Computed formation energies of crystals that contain tantalum

Here are formation energies for 12 crystals that contain tantalum. The calculations used PBEsol and were carried out in VASP 6.6.1. The mean atomic mass follows directly from the formula of each crystal.

```json
[
  {"crystal": "Ta3Fe (Fm-3m)", "formation energy (eV/atom)": -0.001, "mean atomic mass (u)": 150},
  {"crystal": "Ta5Sb2As2 (C2/m)", "formation energy (eV/atom)": -0.396, "mean atomic mass (u)": 144},
  {"crystal": "YTaW2Mo2 (Imm2)", "formation energy (eV/atom)": 0.101, "mean atomic mass (u)": 138},
  {"crystal": "LiTa3 (Pm-3n)", "formation energy (eV/atom)": 0.445, "mean atomic mass (u)": 137},
  {"crystal": "Ta4Co6CuAg (Cm)", "formation energy (eV/atom)": -0.029, "mean atomic mass (u)": 104},
  {"crystal": "TaWSi2Ge2 (C2/m)", "formation energy (eV/atom)": -0.288, "mean atomic mass (u)": 94},
  {"crystal": "TaNbP2 (Fmm2)", "formation energy (eV/atom)": -1.054, "mean atomic mass (u)": 84},
  {"crystal": "ZrTa2C3 (P2_1/m)", "formation energy (eV/atom)": -0.794, "mean atomic mass (u)": 82},
  {"crystal": "TaNbCN (P-6m2)", "formation energy (eV/atom)": -0.823, "mean atomic mass (u)": 75},
  {"crystal": "TaNb5P6 (P-6)", "formation energy (eV/atom)": -0.501, "mean atomic mass (u)": 69},
  {"crystal": "TaSbO4 (Pmn2_1)", "formation energy (eV/atom)": -2.130, "mean atomic mass (u)": 61},
  {"crystal": "Zr2HfTi4TaSi8 (Cm)", "formation energy (eV/atom)": -0.848, "mean atomic mass (u)": 60}
]
```

The mean atomic masses mostly follow the formation energies. A crystal with a higher formation energy usually has a higher mean atomic mass. Compare TaNb5P6 with TaNbP2. The formation energy of TaNb5P6, −0.501 eV/atom, is higher than the −1.054 eV/atom of TaNbP2. The mean atomic mass of TaNb5P6, 69 u, is lower than the 84 u of TaNbP2. This goes against the tendency. A further case runs against the tendency. For LiTa3, the formation energy is 0.445 eV/atom, and for Ta3Fe it is −0.001 eV/atom. The mean atomic mass of LiTa3 is lower, at 137 u compared to 150 u for Ta3Fe. The formation energy ranges from −2.130 eV/atom for TaSbO4 to 0.445 eV/atom for LiTa3.